Computed shear modulus, effective hole mass and lattice parameter c for crystals with the wurtzite structure

The table lists the shear modulus, effective hole mass and lattice parameter c of 10 crystals with the wurtzite structure. All values were calculated with r2SCAN in GPAW.

| crystal | shear modulus (GPa) | hole mass (mₑ) | c (Å) |
|---|---|---|---|
| SiSn | 42.37 | 0.1 | 6.991 |
| CdTe | 14.06 | 0.2 | 7.580 |
| AlSb | 32.03 | 0.2 | 7.170 |
| GaP | 55.30 | 0.3 | 6.366 |
| CdS | 16.99 | 0.4 | 6.759 |
| BeSe | 55.69 | 0.5 | 6.013 |
| AlP | 49.90 | 0.5 | 6.356 |
| ZnS | 36.02 | 0.5 | 6.232 |
| SiC | 199.68 | 0.7 | 5.056 |
| LiBr | 7.02 | 1.2 | 6.712 |

At 199.68 GPa, the shear modulus of SiC is the highest in the set. The shear modulus of LiBr is the lowest, at 7.02 GPa. Crystals with a larger lattice parameter c mostly have a lower shear modulus. The tendency does not hold for AlSb and LiBr. Although the lattice parameter c of AlSb is larger (7.170 Å against 6.712 Å), its shear modulus is higher (32.03 GPa against 7.02 GPa). GaP and ZnS are also an exception. GaP has the larger lattice parameter c (6.366 Å against 6.232 Å), yet its shear modulus is higher (55.30 GPa against 36.02 GPa).